The table lists the band gap and effective electron mass of 9 crystals of four elements, calculated with TPSS in VASP. Structures used here come from an earlier relaxation with PBEsol. The mean atomic mass is taken from the formula rather than from the calculations.

```
crystal,structure,band gap (eV),electron mass (mₑ),mean atomic mass (u)
HgPbSeS,P3m1,0.5,0.1,129.7
ZnPbSeS,P3m1,0.9,0.4,95.9
K4Ag2BiAs,Amm2,1.2,0.3,82.0
Ba2TaBiO6,C2/m,2.5,0.5,76.1
BaSn2PbO6,P4/mmm,1.4,0.2,67.8
BaSrTi2O6,Pm,2.0,0.6,41.7
Li2TaNbO6,R-3,3.0,0.6,38.4
K3Mo2ClO7,P6_3/mmc,3.5,3.3,35.1
Mg2SnH2O5,Imm2,2.6,0.5,24.9
```

At 3.5 eV, the band gap of K3Mo2ClO7 is the largest in the table. The smallest is that of HgPbSeS, at 0.5 eV. A larger band gap is, as a rule, accompanied by a lower mean atomic mass. Compare Ba2TaBiO6 and BaSn2PbO6: the band gap is 2.5 eV for Ba2TaBiO6 and 1.4 eV for BaSn2PbO6, while the mean atomic mass is 76.1 u and 67.8 u. So the crystal with the larger band gap here has the higher mean atomic mass. The 6 crystals that contain oxygen have a mean band gap of 2.5 eV, the others one of 0.9 eV. Not all crystals listed here are known to be makeable, and calculations of this kind cannot show it. Some exist only on paper.